# Mean nearest-neighbour distance, surface energy and band gap of films that contain scandium

For 10 films that contain scandium I have put together the mean nearest-neighbour distance, surface energy and band gap below. None of these numbers are measured. They come from r2SCAN calculations run in the unnamed code.

\begin{tabular}{lrrrrr}
\hline
crystal & crystal structure & film & mean nearest-neighbour distance (Å) & surface energy (J/m²) & band gap (eV) \\
\hline
Sc2Ge2Te4Se(010) & Cm & 8.6 Å & 2.705 & 0.240 & 1.13 \\
ScTe(11-20) & NiAs type & 10.1 Å & 2.870 & 0.758 & 0.00 \\
Sc2O3(100) & C2/m & 5.6 Å & 2.028 & 1.043 & 4.35 \\
ScN(001) & rock salt & 13.4 Å & 2.205 & 1.365 & 0.35 \\
ScAuSn(110) & half-Heusler & 11.5 Å & 2.756 & 1.444 & 0.00 \\
YScInN3(11-20) & P3m1 & 6.7 Å & 2.142 & 2.078 & 1.22 \\
YSc2In2N5(100) & C2/m & 4.7 Å & 2.122 & 2.377 & 0.00 \\
Sc4AlGaN6(010) & C2/m & 4.6 Å & 2.095 & 3.205 & 0.00 \\
Sc4InN5(100) & C2/m & 4.6 Å & 2.003 & 3.502 & 0.00 \\
Sc4AlN5(100) & C2/m & 4.5 Å & 1.960 & 3.776 & 0.00 \\
\hline
\end{tabular}

There is a tendency for a higher surface energy to go with a smaller mean nearest-neighbour distance. It is a tendency, not a strict rule. Compare YScInN3(11-20) with Sc2O3(100): the surface energy is 2.078 J/m² for YScInN3(11-20) and 1.043 J/m² for Sc2O3(100), so YScInN3(11-20) has the higher surface energy. Even so, its mean nearest-neighbour distance of 2.142 Å is larger than the 2.028 Å of Sc2O3(100). The mean nearest-neighbour distance is largest for ScTe(11-20) (2.870 Å) and smallest for Sc4AlN5(100) (1.960 Å).